Ionisation energy, band gap and electron affinity of films with (11-20) faces that contain oxygen

For 10 films with (11-20) faces that contain oxygen I calculated the ionisation energy, band gap and electron affinity with PBE, using SIESTA 5.4.2, and collected the results below. These runs start from structures that PBEsol had already relaxed.

\begin{tabular}{lrrrrr}
\hline
crystal & crystal structure & film & ionisation energy (eV) & band gap (eV) & electron affinity (eV) \\
\hline
AlGaO3(11-20) & R-3 & 7.3 Å & 7.0 & 2.33 & 4.65 \\
YZnPO(11-20) & R-3m & 7.7 Å & 4.0 & 1.50 & 2.48 \\
AlInCdO4(11-20) & R3m & 5.0 Å & 5.5 & 1.01 & 4.47 \\
LaYO3(11-20) & P-3m1 & 3.8 Å & 4.1 & 3.23 & 0.88 \\
AlAuO2(11-20) & R-3m & 8.7 Å & 4.6 & 0.74 & 3.82 \\
MgHgO2(11-20) & P3m1 & 5.1 Å & 5.2 & 1.58 & 3.58 \\
La3YO6(11-20) & P3m1 & 7.7 Å & 3.9 & 3.33 & 0.52 \\
AlInO3(11-20) & R3c & 10.3 Å & 6.6 & 1.88 & 4.69 \\
Sc2O3(11-20) & R-3 & 5.4 Å & 5.6 & 3.63 & 1.98 \\
ScAlO3(11-20) & R3c & 7.6 Å & 6.5 & 3.74 & 2.72 \\
\hline
\end{tabular}

As a rule, though with exceptions, the ionisation energy is higher where the electron affinity is larger. This does not hold for AlAuO2(11-20) and Sc2O3(11-20), though: the electron affinity of AlAuO2(11-20) is larger (3.82 eV compared with 1.98 eV), yet its ionisation energy is lower than that of Sc2O3(11-20) (4.6 eV compared with 5.6 eV). The same thing happens with AlInCdO4(11-20) and ScAlO3(11-20). With 4.47 eV, AlInCdO4(11-20) has the larger electron affinity (against 2.72 eV for ScAlO3(11-20)), but its ionisation energy is lower: 5.5 eV against 6.5 eV.